The numbers below are calculated, not measured: band gaps for 9 crystals that contain lithium, obtained with HSE06@PBE in GPAW. Before these calculations, the structures had been relaxed with a different method, PBEsol. The mean atomic mass is listed for reference. It is fixed by the composition, not computed.

| crystal | mean atomic mass (u) | band gap (eV) |
|---|---|---|
| NaLiMg2F6 (Amm2) | 19.3 | 9.28 |
| LiGaO2 (I4_1/amd) | 27.2 | 5.07 |
| LiHf2BiO6 (R3) | 66.9 | 4.26 |
| NaLiTa2O6 (Pmm2) | 48.8 | 4.07 |
| LiHSe (Pmc2_1) | 29.0 | 3.58 |
| Li4BN2Cl (P4/mmm) | 12.8 | 3.38 |
| BaSrLi2H6 (P4/mmm) | 24.5 | 2.98 |
| Li3N (P6_3/mmc) | 8.7 | 2.33 |
| LiSbS2 (R-3m) | 48.2 | 1.43 |

The band gap ranges from 1.43 eV for LiSbS2 up to 9.28 eV for NaLiMg2F6. In this table I can't see any clear relation between mean atomic mass and band gap.